The table gives mean nearest-neighbour distance and density for 9 crystals that contain arsenic, calculated with PBEsol in VASP. Unlike the other columns, mean atomic mass follows from the formula alone.

```
crystal             mean atomic mass (u)  mean nearest-neighbour distance (Å)  density (g/cm³)
B4AsPN2 (Pm)                       22.14                                 1.69             4.00
AlIn2AsN4 (I-4)                    48.45                                 2.00             5.73
NiAs2 (fluorite)                   69.51                                 2.50             7.17
Sr3AsN (Pnma)                      70.36                                 2.69             4.53
ZnBeSn2As4 (I-42m)                 76.44                                 2.38             5.40
MgZnSn2As4 (Ama2)                  78.35                                 2.50             4.94
CdSnAsP (R3m)                      84.25                                 2.53             5.24
Ga4InSb3As2 (R3m)                  90.88                                 2.57             5.51
SrCdAsI (Pmm2)                    100.46                                 2.82             4.11
```

On the whole, the mean atomic mass is higher where the mean nearest-neighbour distance is larger. Sr3AsN goes against this. Its mean nearest-neighbour distance is larger than that of MgZnSn2As4 (2.69 Å against 2.50 Å), yet its mean atomic mass is lower (70.36 u against 78.35 u). Of the crystals listed, SrCdAsI has the largest mean nearest-neighbour distance (2.82 Å). The smallest belongs to B4AsPN2 (1.69 Å).